Exercise: density of states near the Fermi level and distance to the site's neighbours for a set of point defects in crystals that contain tungsten

The density of states near the Fermi level and distance to the site's neighbours of 8 point defects in crystals that contain tungsten appear in the table that follows. They come from calculations with PBE, carried out in the unnamed code.

```
crystal	crystal structure	defect	DOS within 0.4 eV of the Fermi level (states/eV per atom)	mean distance to neighbours (Å)
Ni3W2Si	P6_3/mmc	25% Nb	1.05	2.813
TaW3Si8	I4/mmm	Al-doped, cell of 24 atoms	0.26	2.665
TaWSe4	–	12.5% Sb, sheet	0.40	2.741
Pt3W	I4/mmm	20% Re	0.70	2.799
W3Mo	Cmmm	25% Cr	0.54	2.723
WMoN2	P3m1	C-doped, cell of 32 atoms	0.37	2.172
Ni3W4	Fmm2	6.25% Mn	0.86	2.744
IrWO4	I4_1md	12.5% Sb	0.48	2.213
```

The highest density of states near the Fermi level in the table belongs to Ni3W2Si with 25% Nb, at 1.05 states/eV per atom, and the lowest to Al-doped TaW3Si8, at 0.26 states/eV per atom. Crystals with a higher density of states near the Fermi level tend, on the whole, to have a larger distance to the site's neighbours as well. Compare W3Mo with 25% Cr with TaWSe4 with 12.5% Sb. The density of states near the Fermi level of W3Mo with 25% Cr is higher (0.54 states/eV per atom against 0.40 states/eV per atom), while its distance to the site's neighbours is smaller (2.723 Å against 2.741 Å).